Listed are 7 crystals of space group Pmm2 and their maximum atomic spin moment and Fermi velocity. The calculations used PBEsol and were carried out in VASP 6.6.1. No calculation lies behind the mean atomic mass. It follows directly from the formula.

```
crystal,max. spin moment of an atom (μB),mean atomic mass (u),mean Fermi velocity (×10⁵ m/s)
CaMnSbBr,4.25,74,2.1
CaMnBiBr,4.26,96,1.8
DyZrHf2,4.72,153,1.0
CaMnAsBr,4.26,62,3.0
TiFeCoNi,2.48,55,2.5
TiCo2Ag,0.97,68,2.3
CaTiAsBr,1.37,61,2.6
```

The Fermi velocity mostly runs against the mean atomic mass. A higher mean atomic mass usually comes with a lower Fermi velocity. CaMnAsBr and TiFeCoNi go against this. Although CaMnAsBr has the higher mean atomic mass of the two (62 u and 55 u), its Fermi velocity of 3.0 ×10⁵ m/s is higher than the 2.5 ×10⁵ m/s of TiFeCoNi.